### Computed mean nearest-neighbour distance and surface energy of selected films that contain aluminium

For this report I calculated the mean nearest-neighbour distance and surface energy of 10 films that contain aluminium, using PBEsol in VASP 6.6.1, and the results are gathered in the table below.

```
crystal,crystal structure,film,mean nearest-neighbour distance (Å),surface energy (J/m²)
AlCoO3(10-11),R-3,7.9 Å,1.81,2.65
Sc3AlN4(010),P2_1/m,4.6 Å,1.97,2.92
GaAlP2(11-20),P3m1,5.8 Å,2.33,0.90
Al4GaAsP4(010),Cm,7.8 Å,2.34,0.91
Al5As3P2(100),I-4m2,5.9 Å,2.39,0.93
TiAl3CuPt(010),Amm2,7.4 Å,2.58,1.95
Al3Ir(11-20),R-3m,4.3 Å,2.59,1.72
Ti2AlRu(110),P4/mmm,6.6 Å,2.61,2.05
AlIn3Pt2(010),Cmmm,18.8 Å,2.63,1.26
AlAg3(100),Pmmn,4.6 Å,2.76,1.00
```

AlAg3(100) comes out with the largest mean nearest-neighbour distance in the table, 2.76 Å, whilst AlCoO3(10-11) has the smallest mean nearest-neighbour distance, 1.81 Å. I could not find a clear connection between the mean nearest-neighbour distance and the surface energy in these results.